Calculated work function and density of states near the Fermi level for films with (001) faces

Here are 7 films with (001) faces together with their work function and density of states near the Fermi level. These values are calculated, not measured: the method is rVV10, and the program is VASP. A relaxation with r2SCAN provided the crystal structures for these calculations.

| crystal | crystal structure | film | work function (eV) | DOS within 0.2 eV of the Fermi level (states/eV per atom) |
|---|---|---|---|---|
| MoO2(001) | P4_2/mnm | 6.7 Å | 4.33 | 0.2 |
| Ti2NbN3(001) | I4/mmm | 6.4 Å | 3.31 | 0.4 |
| ThB12(001) | Fm-3m | 7.6 Å | 5.08 | 0.4 |
| TiSi2(001) | Cmcm | 7.1 Å | 4.59 | 0.4 |
| RhTe2(001) | Pa-3 | 12.9 Å | 4.63 | 0.5 |
| ReTe2(001) | Pa-3 | 13.1 Å | 4.72 | 0.6 |
| ThPd(001) | Pnma | 14.5 Å | 3.39 | 1.0 |

The highest density of states near the Fermi level in the table belongs to ThPd(001) (1.0 states/eV per atom). The lowest belongs to MoO2(001) (0.2 states/eV per atom). Comparing density of states near the Fermi level with work function, we find no clear relation between the two in this table.